## Calculated density, density of states near the Fermi level and lattice parameter a for crystals of space group P3m1

The values in the table were obtained from rev-vdW-DF2 calculations in VASP 6.6.1 and cover the density, density of states near the Fermi level and lattice parameter a of 13 crystals of space group P3m1. The mean atomic mass in the table was not a result of the calculations but followed from the formula of each crystal.

```
crystal,density (g/cm³),mean atomic mass (u),DOS within 0.2 eV of the Fermi level (states/eV per atom),a (Å)
TaMoTeSe3,7.89,106.90,0.60,3.431
ReSnTe3Se,7.82,127.78,0.66,3.684
VWTeSe3,7.71,99.88,0.35,3.371
ZrWTe3Se,7.69,122.81,0.34,3.657
Au2SnPbS5,7.63,97.79,0.54,3.839
ZrMoTe3Se,6.80,108.16,0.31,3.661
HfMoSnSe6,6.76,96.33,0.25,3.664
Ge3Sn2C3,6.22,61.42,0.32,3.003
MoSnSe3S,6.04,80.61,0.39,3.403
ZrWSnS6,5.17,65.13,0.23,3.534
SiSnSbN,4.64,70.64,0.13,3.785
Al2Ga2AsN3,4.54,38.79,0.14,3.111
Al2CuSnS5,3.97,44.06,0.32,3.576
```

On the whole, the density of states near the Fermi level was higher where the density was higher, although the tendency was not strict. Comparing ZrMoTe3Se with MoSnSe3S went against the tendency: the density of ZrMoTe3Se was higher (6.80 g/cm³ against 6.04 g/cm³), yet its density of states near the Fermi level was lower (0.31 states/eV per atom against 0.39 states/eV per atom). The highest density of states near the Fermi level in the table was found for ReSnTe3Se (0.66 states/eV per atom), the lowest density of states near the Fermi level for SiSnSbN (0.13 states/eV per atom).